For 14 crystals of space group P4/mmm that contain iridium, Debye temperature and elastic constant C44 were calculated with MACE-MPA-0 using MACE 0.3.16. The results are listed below.

```
crystal	elastic Debye temperature (K)	C44 (GPa)
NiIrSn4	206.6	22.71
CuPdIr4	253.1	83.64
InPt2Ir	263.7	96.08
Sc2PtIr	264.5	71.58
CuIr	286.9	110.68
PdIr	347.4	143.59
TaIr2W	363.2	141.99
TaAlIr2	371.4	125.89
Al2CuIr	374.2	98.58
VIr	392.2	111.46
Ba2TaIrO6	395.8	71.95
TiCo2Ir	416.8	143.02
TaCo2Ir	432.1	179.40
CrIr	473.1	196.20
```

- The highest Debye temperature in the table belongs to CrIr at 473.1 K, the lowest to NiIrSn4 at 206.6 K.
- Debye temperature and elastic constant C44 tend to rise together: where Debye temperature is higher, elastic constant C44 is usually higher.
- An exception: Ba2TaIrO6 has a Debye temperature of 395.8 K against 347.4 K for PdIr, so the higher value, but an elastic constant C44 of 71.95 GPa against 143.59 GPa, which is lower.